**Calculated density of states near the Fermi level and volume per atom for crystals that contain copper**

I ran PBE calculations in GPAW on 16 crystals that contain copper, and the table below collects their density of states near the Fermi level and volume per atom.

```
crystal	structure	DOS within 0.2 eV of the Fermi level (states/eV per atom)	volume per atom (Å³)
MgCuSn2H6	Amm2	0.13	14.2
CuBC	P-6m2	0.13	8.6
Cu2GeSe3	Imm2	0.17	22.5
AlCu2Rh	P4/mmm	0.25	13.0
Sr2CuCBr	P4/mmm	0.30	23.6
Cu2AsCl	P3m1	0.30	19.3
GaCu3	Cu3Au type	0.30	12.8
LiCu2	I4/mmm	0.31	12.6
CaCu2Ge2	I4/mmm	0.32	17.9
Li4InCuSn2	R-3m	0.33	17.9
InCu	P4/mmm	0.35	17.7
BaGaCu2	R-3m	0.51	23.3
BaCuRuAs2	I-4m2	0.74	21.7
CdCuS2	P-4m2	0.80	21.6
Co2Cu	I4/mmm	0.98	11.3
TiCuRu2	P4/mmm	1.16	13.7
```

Across this table, knowing the volume per atom says little about the density of states near the Fermi level.